For 6 crystals that contain oxygen, the minimum optical phonon frequency, band gap and density were calculated at the PBE level using CP2K. The results are collected in the following table.

```
crystal   structure  min. optical phonon at Γ (cm⁻¹)  band gap (eV)  density (g/cm³)
TiO2         P3_221                           -26.47           3.27              2.2
Sr2I2O         Cmmm                           -27.94           2.54              4.6
K2NbSbO6     P4/mmm                          -233.90           0.00              4.8
SnSiO4        I-4m2                            57.97           1.54              5.0
NbO2       P4_2/mnm                           110.02           0.00              5.7
NiO        P4_2/mmc                           227.13           0.00              6.2
```

The density ranges from 2.2 g/cm³ for TiO2 to 6.2 g/cm³ for NiO. As a rule, though not without exception, a crystal with a higher density has a smaller band gap. An exception: SnSiO4 has a higher density than K2NbSbO6 (5.0 g/cm³ and 4.8 g/cm³), but the band gap of SnSiO4, 1.54 eV, is larger than that of K2NbSbO6, 0.00 eV.

As a rule, PBE underestimates band gaps compared with measurement. Volumes calculated with PBE are usually slightly larger than measured ones, so the densities come out slightly too low. The table of phonon frequencies should be read with one convention in mind: a negative value marks an imaginary frequency. Where such a value occurs, the structure is not stable in this form.